The table lists the effective electron mass and effective hole mass of 11 crystals of three elements, calculated with PBE in FLEUR. All calculations start from structures relaxed with PBEsol. The column with the mean atomic mass follows from the formula alone.

| crystal | electron mass (mₑ) | mean atomic mass (u) | hole mass (mₑ) |
|---|---|---|---|
| TaGaC2 (P6_3mc) | 0.4 | 68.7 | 1.0 |
| GePbC2 (P-4m2) | 0.1 | 76.0 | 0.1 |
| InHF2 (P4/mmm) | 0.3 | 38.5 | 0.6 |
| Sr3CaS4 (Pm-3m) | 0.4 | 53.9 | 0.5 |
| Mg3AsP (Cmme) | 0.3 | 35.8 | 0.5 |
| Ba3SrTe4 (Pm-3m) | 0.4 | 126.3 | 0.4 |
| YAlO3 (cubic perovskite) | 0.5 | 32.8 | 0.7 |
| Cd3Se2S (I-4m2) | 0.1 | 87.9 | 0.2 |
| Mg2SeS (R-3m) | 0.3 | 39.9 | 0.4 |
| CdZnS2 (P3m1) | 0.2 | 60.5 | 0.4 |
| CaPbS2 (R-3m) | 0.3 | 77.8 | 0.3 |

As a tendency, the effective electron mass is larger for the crystals with a larger effective hole mass. The tendency fails for InHF2 and Ba3SrTe4. Although InHF2 has the larger effective hole mass, 0.6 mₑ against 0.4 mₑ, its effective electron mass of 0.3 mₑ is smaller than the 0.4 mₑ of Ba3SrTe4. The same holds for CdZnS2 relative to CaPbS2: the effective hole mass is larger for CdZnS2 (0.4 mₑ vs. 0.3 mₑ), whereas the effective electron mass is smaller (0.2 mₑ vs. 0.3 mₑ). Among these crystals, the effective hole mass is largest for TaGaC2, at 1.0 mₑ, and smallest for GePbC2, at 0.1 mₑ.